**Computed mean nearest-neighbour distance and surface energy of films that contain tin**

Here we look at 8 films that contain tin. For each one the table gives mean nearest-neighbour distance and surface energy, calculated with PET-OMAD-S using UPET 0.3.1.

| crystal | crystal structure | film | mean nearest-neighbour distance (Å) | surface energy (J/m²) |
|---|---|---|---|---|
| CdSnO3(11-20) | R-3 | 11.0 Å | 2.0715 | 1.2 |
| SnO2(001) | rutile | 9.7 Å | 2.0074 | 1.9 |
| ZnSnN2(11-20) | P-6m2 | 7.4 Å | 2.0491 | 1.0 |
| SnPb4Se5(11-20) | R-3m | 8.7 Å | 2.8309 | 0.3 |
| Si2GeSnC2(010) | Cm | 5.2 Å | 1.9773 | 1.5 |
| Ca2GeSn(010) | Amm2 | 7.0 Å | 2.8609 | 0.8 |
| Ge2SnTe2Se(11-20) | P3m1 | 6.3 Å | 2.6755 | 0.5 |
| CdSnP2(11-20) | R3m | 4.2 Å | 2.4556 | 0.5 |

Most crystals with a higher surface energy have a smaller mean nearest-neighbour distance. This is a tendency, not a strict rule. Not every pair fits. Compare Ca2GeSn(010) (surface energy 0.8 J/m², mean nearest-neighbour distance 2.8609 Å) with Ge2SnTe2Se(11-20) (surface energy 0.5 J/m², mean nearest-neighbour distance 2.6755 Å). The surface energy is higher for Ca2GeSn(010), and yet the mean nearest-neighbour distance is larger. For the mean nearest-neighbour distance, the two ends of the range are Ca2GeSn(010) and Si2GeSnC2(010). Ca2GeSn(010) sits at the top with 2.8609 Å, and Si2GeSnC2(010) sits at the bottom with 1.9773 Å.